The table lists the mean nearest-neighbour distance, formation energy and density of 10 crystals that contain aluminium, calculated with PET-OMat-S in UPET 0.3.1.

```
crystal            mean nearest-neighbour distance (Å)  formation energy (eV/atom)  density (g/cm³)
AlIn5P2N4 (Cm)                                  2.1718                      -0.105              5.5
ScAlB4 (Pmmm)                                   1.9749                      -0.457              3.5
Al5InN6 (P3m1)                                  1.9177                      -1.148              4.0
Al2SbAs (Pmn2_1)                                2.5321                      -0.295              3.9
AlMoSi (P3_212)                                 2.5875                      -0.398              5.8
Na2Al2SiPb (P4mm)                               2.8457                      -0.053              3.9
TaAl2Co (I4/mmm)                                2.7084                      -0.093              8.2
Al2Se2S (Imm2)                                  2.2991                      -0.910              3.2
SrAlSi (P-6m2)                                  2.7822                      -0.394              3.2
YAlInN3 (Imm2)                                  2.1914                      -0.758              6.2
```

On the whole, the mean nearest-neighbour distance and the formation energy rise together: where the mean nearest-neighbour distance is larger, the formation energy is mostly higher too. One counterexample is AlMoSi, whose mean nearest-neighbour distance of 2.5875 Å is larger than that of AlIn5P2N4 (2.1718 Å), although its formation energy, -0.398 eV/atom, is lower than the -0.105 eV/atom of AlIn5P2N4. Al2Se2S is another exception: it has the larger mean nearest-neighbour distance (2.2991 Å against 1.9749 Å for ScAlB4), yet its formation energy is lower, at -0.910 eV/atom compared with -0.457 eV/atom. With 2.1718 Å and 2.1914 Å, AlIn5P2N4 and YAlInN3 are nearly matched in mean nearest-neighbour distance. In formation energy, however, they differ clearly: -0.105 eV/atom for AlIn5P2N4 and -0.758 eV/atom for YAlInN3.